Below you'll find minimum optical phonon frequency, elastic constant C33, elastic constant C11 and elastic constant C12 of 7 crystals that contain carbon, as calculated with PET-OMat-S in UPET.

| crystal | min. optical phonon at Γ (cm⁻¹) | C33 (GPa) | C11 (GPa) | C12 (GPa) |
|---|---|---|---|---|
| TiTaC (P3m1) | 189.8 | 362.97 | 375 | 90 |
| TiW2CN2 (P-6m2) | 139.9 | 762.06 | 653 | 184 |
| TaCrAlC (P6_3mc) | 67.1 | 257.15 | 297 | 85 |
| Ta2Nb3MoC6 (P3m1) | 60.1 | 475.98 | 505 | 182 |
| TiSnPbC (P3m1) | 34.5 | 121.78 | 108 | 44 |
| Ga2CS (P6_3/mmc) | -25.0 | 255.87 | 223 | 77 |
| La4TiAs4C (P-6m2) | -199.3 | 81.65 | 77 | 69 |

In general, a higher minimum optical phonon frequency comes with a higher elastic constant C33 in this table. Against the tendency, TiTaC and TiW2CN2 stand the other way round in elastic constant C33: TiTaC has the higher minimum optical phonon frequency (189.8 cm⁻¹ vs. 139.9 cm⁻¹), but an elastic constant C33 of 362.97 GPa, which is lower than 762.06 GPa.

A negative entry in the phonon table is how an imaginary frequency is usually listed, and an imaginary mode means the structure is not stable in this form.